**Point defects in crystals that contain ruthenium: density of states near the Fermi level and defect formation energy**

This table reports calculated density of states near the Fermi level and defect formation energy for 9 point defects in crystals that contain ruthenium. The calculations were made with LDA in GPAW.

| crystal | crystal structure | defect | DOS within 0.4 eV of the Fermi level (states/eV per atom) | defect formation energy (eV) |
|---|---|---|---|---|
| Al6NiRu | P-6m2 | Al vacancy (next to 3 Ru), cell of 31 atoms | 0.30 | 1.4 |
| NbAlRu2 | Heusler | Ru-on-Al antisite, cell of 32 atoms | 0.35 | 3.3 |
| Al4Ni2AgRu | P4/mmm | Ni-on-Ag antisite, cell of 32 atoms | 0.45 | −1.4 |
| TiIrRu2O8 | Cmm2 | O vacancy (site 3 of 4), cell of 23 atoms | 0.58 | 4.4 |
| Ti2NiRuSi2 | R-3m | Ni interstitial, cell of 25 atoms | 0.64 | −0.6 |
| Ti2TaRu3 | P4/mmm | Ru-on-Ti antisite, cell of 24 atoms | 0.70 | 2.7 |
| TaNbRu6 | P4/mmm | Ru-on-Ta antisite, cell of 32 atoms | 1.02 | 1.2 |
| CoIrRu | P3m1 | Ir vacancy, cell of 26 atoms | 1.34 | 2.6 |
| LaRu2 | cubic Laves | Ru-on-La antisite, cell of 24 atoms | 1.41 | 2.7 |

The density of states near the Fermi level is highest for the Ru-on-La antisite in LaRu2 and lowest for the Al vacancy in Al6NiRu, with values of 1.41 states/eV per atom and 0.30 states/eV per atom. I find no clear connection between the density of states near the Fermi level and the defect formation energy of these crystals. Each defect is neutral, and its energy is stated for atoms exchanged with the pure elements.